**Table of defect formation energy, maximum shift of a host atom and outward shift of the neighbours for a set of point defects in crystals that contain silver**

Listed below are the defect formation energy, maximum shift of a host atom and outward shift of the neighbours of 8 point defects in crystals that contain silver. All values are calculated, with PET-OMat-S as the method and UPET 0.3.1 as the program.

| crystal | crystal structure | defect | defect formation energy (eV) | max. shift of a host atom (Å) | mean outward shift of neighbours (Å) |
|---|---|---|---|---|---|
| Lu2AgIrBi2 | R3m | Lu-on-Ag antisite, cell of 24 atoms | 2.21 | 0.26 | 0.11 |
| TaAgO3 | R-3c | Ag-on-Ta antisite, cell of 40 atoms | 11.98 | 0.21 | 0.11 |
| Mg6AgAu | P4/mmm | Ag vacancy, cell of 31 atoms | 1.15 | 0.11 | 0.04 |
| Al5AgS8 | F-43m | Al vacancy (6-fold site), cell of 27 atoms | 4.92 | 0.14 | 0.03 |
| Li4InAg2Bi | R3m | Li-on-Ag antisite (next to 1 Bi, 3 In and 10 Li), cell of 32 atoms | 0.00 | 0.06 | 0.02 |
| MgAg2 | Cmcm | Ag-on-Mg antisite, cell of 36 atoms | 0.81 | 0.07 | 0.00 |
| AlAg | WC type | Al-on-Ag antisite, cell of 36 atoms | 0.42 | 0.03 | -0.01 |
| Ni2Cu3AgSn2 | Pm | Ag-on-Sn antisite (site 1 of 2), cell of 32 atoms | 0.58 | 0.06 | -0.01 |

At the upper end of the range, the Lu-on-Ag antisite in Lu2AgIrBi2 reaches a maximum shift of a host atom of 0.26 Å. At the lower end stands the Al-on-Ag antisite in AlAg, with 0.03 Å. Crystals with a larger maximum shift of a host atom tend to have a larger outward shift of the neighbours as well, although the relation is not strict. The Al vacancy in Al5AgS8 and the Ag vacancy in Mg6AgAu form an exception: the larger maximum shift of a host atom belongs to the Al vacancy in Al5AgS8 (0.14 Å, compared with 0.11 Å), whereas its outward shift of the neighbours (0.03 Å) is smaller than that of the Ag vacancy in Mg6AgAu (0.04 Å). All defects considered are neutral. Their energies are given for atoms exchanged with the pure elements.